**Crystals that contain palladium, with calculated net spin moment per atom and formation energy**

The data cover 10 crystals that contain palladium. Their net spin moment per atom and formation energy were computed in VASP at the PBEsol level. The mean atomic mass follows directly from the formula of each crystal.

| crystal | structure | net moment per atom (μB) | formation energy (eV/atom) | mean atomic mass (u) |
|---|---|---|---|---|
| Co3Pd3Si2Ge | P-6 | 0.19 | -0.4845 | 69 |
| Al6Co5Pd | C2/m | 0.08 | -0.6346 | 47 |
| Fe6Co5Pd | Pmmm | 2.14 | 0.0153 | 61 |
| In2Co3Pd3Bi2 | Pmm2 | 0.25 | 0.0564 | 114 |
| Co4Pd | C2/m | 1.40 | 0.0682 | 68 |
| Fe3Cu4Pd3Pt2 | P2/m | 0.94 | -0.0381 | 94 |
| Fe12PdPt3 | I4/mmm | 2.02 | -0.0053 | 85 |
| Fe9NiPd2 | P4/mmm | 2.12 | 0.0836 | 65 |
| Fe3Ag4Pd3Pt2 | P2/m | 0.95 | 0.0814 | 109 |
| Co5PdSi5Ge | Pmm2 | 0.16 | -0.4441 | 51 |

In most cases, the crystal with the larger net spin moment per atom also has the higher formation energy. Some pairs break this pattern. Fe6Co5Pd and Fe3Ag4Pd3Pt2 go against this tendency. Fe6Co5Pd has the larger net spin moment per atom of the two (2.14 μB against 0.95 μB). Yet its formation energy is lower (0.0153 eV/atom against 0.0814 eV/atom). Fe12PdPt3 and In2Co3Pd3Bi2 form one more exception. With 2.02 μB, Fe12PdPt3 has a larger net spin moment per atom than In2Co3Pd3Bi2 with 0.25 μB. Even so, Fe12PdPt3 has a lower formation energy, at -0.0053 eV/atom against 0.0564 eV/atom. For the 5 crystals that contain iron, the net spin moment per atom averages 1.63 μB. For all others it averages 0.42 μB. Calculations of this kind do not show whether all of these crystals can be made. Some of them exist only on paper.